The following table gives the density and volume per atom of 10 crystals that contain hydrogen. The values are results of PET-MAD-S 1.6 calculations carried out in UPET 0.3.1. Only the mean atomic mass is not a computed value. It is given by the formula of each crystal.

\begin{tabular}{lrrr}
\hline
crystal & density (g/cm³) & volume per atom (Å³) & mean atomic mass (u) \\
\hline
RbH (P6\_3/mmc) & 2.2 & 32.3 & 43.24 \\
Ba4H3Cl4F (I-42m) & 4.2 & 23.3 & 59.43 \\
Cs2MgH2F2 (I4/mmm) & 4.2 & 18.8 & 47.16 \\
Ba2ZnH6 (I4/mmm) & 4.7 & 13.6 & 38.45 \\
CaHCl (P6\_3/mmc) & 2.5 & 17.0 & 25.51 \\
Li4HN (I4\_1/a) & 1.2 & 9.6 & 7.13 \\
HC2N3 (Cmc2\_1) & 3.2 & 5.7 & 11.18 \\
V2AgHO6 (R3) & 4.7 & 10.7 & 30.68 \\
ZrH2 (fluorite) & 5.5 & 9.4 & 31.08 \\
Cd2HF3 (Pn-3m) & 6.2 & 12.7 & 47.14 \\
\hline
\end{tabular}

RbH shows the largest volume per atom in the table (32.3 Å³), HC2N3 the smallest (5.7 Å³). Sorting the table by mean atomic mass shows the volume per atom increasing for the most part. An exception is Cs2MgH2F2: its mean atomic mass is higher than that of RbH (47.16 u against 43.24 u), yet its volume per atom is smaller (18.8 Å³ against 32.3 Å³).